**Table of effective electron mass, mean nearest-neighbour distance, band gap and effective hole mass for crystals of space group P2_1/c**

For 14 crystals of space group P2_1/c, I calculated the effective electron mass, mean nearest-neighbour distance, band gap and effective hole mass with r2SCAN in VASP 6.6.1, and the results are in the table below.

| crystal | electron mass (mₑ) | mean nearest-neighbour distance (Å) | band gap (eV) | hole mass (mₑ) |
|---|---|---|---|---|
| LaCuTeS | 0.39 | 2.5302 | 0.69 | 0.4 |
| IrP2 | 0.81 | 2.2543 | 0.72 | 0.4 |
| CdP2 | 0.24 | 2.3064 | 0.73 | 0.4 |
| InAgBr4 | 0.58 | 2.6763 | 1.03 | 1.3 |
| LuScAl2S6 | 1.34 | 2.3579 | 1.24 | 0.7 |
| Sn2O3 | 0.89 | 2.0833 | 1.54 | 1.4 |
| CuBO2 | 1.19 | 1.4886 | 1.82 | 2.6 |
| RbBSe3 | 1.03 | 2.3539 | 1.88 | 1.2 |
| Ba2Bi2O5 | 0.59 | 2.2122 | 2.30 | 1.5 |
| Cd2SiGeO6 | 0.25 | 1.9090 | 2.61 | 1.5 |
| ScTaO4 | 0.68 | 1.9938 | 3.11 | 2.5 |
| HfGeO4 | 0.45 | 1.9176 | 3.31 | 1.8 |
| LuYAl2O6 | 0.42 | 1.8449 | 3.56 | 1.3 |
| BaZrAl2O6 | 0.96 | 1.8686 | 4.62 | 1.5 |

The largest mean nearest-neighbour distance belongs to InAgBr4 (2.6763 Å), while CuBO2 has the smallest (1.4886 Å). Crystals with a larger mean nearest-neighbour distance mostly have a smaller band gap, though not in every case. ScTaO4 doesn't follow this. Its mean nearest-neighbour distance is larger than that of CuBO2 (1.9938 Å against 1.4886 Å), yet its band gap, 3.11 eV, is larger than the 1.82 eV of CuBO2. The same goes for LuScAl2S6 compared with IrP2. Its mean nearest-neighbour distance is larger, 2.3579 Å versus 2.2543 Å, but its band gap, at 1.24 eV, is larger than the 0.72 eV of IrP2. IrP2 and Ba2Bi2O5 have nearly the same mean nearest-neighbour distance (2.2543 Å and 2.2122 Å), but clearly different values of the band gap: 0.72 eV against 2.30 eV.